The table lists the maximum atomic spin moment and work function of 15 films that contain copper, calculated with PBE in GPAW 26.7.0. The crystal structures were relaxed beforehand with PBEsol.

```
crystal           crystal structure                     film  max. spin moment of an atom (μB)  work function (eV)
TiAlCuIr(110)                     –   8 Å, Ti at the surface                              0.04                4.17
Ti4CuSi3(100)                     –  13 Å, Cu at the surface                              0.43                3.04
Al2CoCu(110)                 P4/mmm                    4.0 Å                              0.61                4.52
CuSnO2(100)                    I4mm                    7.7 Å                              0.35                4.76
CoCuAg2(110)                   P4mm                    3.8 Å                              1.78                4.55
MgFeCuMo(110)                  P4mm                    7.5 Å                              2.64                3.95
NiCu(11-20)                 WC type                    7.4 Å                              0.52                4.47
Co3CuPd2(11-20)                   –   8 Å, Cu at the surface                              1.90                4.41
Mn3CuAs2(100)                     –   7 Å, Cu at the surface                              3.16                4.34
Mg2TiAl3Cu2(001)                  –  14 Å, Ti at the surface                              0.86                2.99
CoCu(11-20)                    R-3m                    6.1 Å                              1.79                3.88
Al2Co3Cu3(10-10)               R-3m                    5.8 Å                              1.48                4.18
FeCu3(110)                        –  10 Å, Fe at the surface                              2.83                3.97
MnCuAs(100)                  P4/nmm                    7.1 Å                              3.17                4.30
CoCu3(111)               Cu3Au type                    8.2 Å                              1.55                4.90
```

The largest maximum atomic spin moment belongs to MnCuAs(100), at 3.17 μB. The smallest maximum atomic spin moment belongs to TiAlCuIr(110), at 0.04 μB. In this table, the work function and the maximum atomic spin moment show no clear relation to each other. Among the crystals, 3 contain titanium. Their mean maximum atomic spin moment is 0.44 μB, while the other crystals have a mean of 1.81 μB.